The table below lists the band gap and volume per atom of 9 crystals that contain rubidium, calculated with PBE in Quantum ESPRESSO 7.5. With PBE, the volumes tend to come out a little larger than measured ones, which makes the densities slightly too low.

\begin{tabular}{lrr}
\hline
crystal & band gap (eV) & volume per atom (Å³) \\
\hline
RbHfCuN2 (P-4m2) & 0.203 & 19.0 \\
CsRbHf2Cu2N4 (I-42m) & 0.248 & 19.5 \\
Rb2MnSe2 (Ibam) & 1.158 & 34.3 \\
CsRbCa2Y2Te6 (Amm2) & 1.426 & 41.3 \\
RbNbO3 (P4mm) & 1.639 & 17.0 \\
Rb3TiF7 (P4/mbm) & 3.252 & 18.9 \\
RbBr (CsCl type) & 3.921 & 36.9 \\
RbMgCl3 (P6\_3/mmc) & 4.905 & 28.2 \\
Cs2RbInF6 (Fm-3m) & 5.427 & 22.4 \\
\hline
\end{tabular}

Of all the crystals here, CsRbCa2Y2Te6 has the largest volume per atom (41.3 Å³), while RbNbO3 has the smallest (17.0 Å³). Knowing the volume per atom of one of these crystals doesn't tell you much about its band gap.